### Values of maximum gap near the Fermi level and defect formation energy calculated for point defects in crystals that contain indium

Calculations with PBE, carried out in the unnamed code, provided the maximum gap near the Fermi level and defect formation energy of the 7 point defects in crystals that contain indium given in the table.

| crystal | crystal structure | defect | max. gap near the Fermi level (eV) | defect formation energy (eV) |
|---|---|---|---|---|
| InCl | Cmcm | Cl vacancy, cell of 23 atoms | 1.176 | 2.9 |
| InAu7O4 | C2/m | Au vacancy (site 4 of 4), cell of 35 atoms | 0.547 | −0.4 |
| GaInO3 | R-3 | O vacancy, cell of 39 atoms | 1.264 | 3.6 |
| ZnAlInSe4 | I-4 | In-on-Al antisite, cell of 35 atoms | 1.375 | 0.9 |
| Sc2GaInN4 | P3m1 | Sc interstitial, cell of 33 atoms | 0.703 | 2.5 |
| LuGaIn2O6 | R3 | In-on-Ga antisite, cell of 40 atoms | 1.944 | 0.7 |
| ScInN2 | R-3m | N vacancy (next to 3 In and 3 Sc), cell of 31 atoms | 0.823 | 2.1 |

For the crystals in the table, the maximum gap near the Fermi level gives no clear indication of the defect formation energy. The highest defect formation energy in the table is found for the O vacancy in GaInO3, at 3.6 eV, and the lowest for the Au vacancy in InAu7O4, at −0.4 eV. The defects are neutral, and their energies refer to atoms exchanged with the pure elements.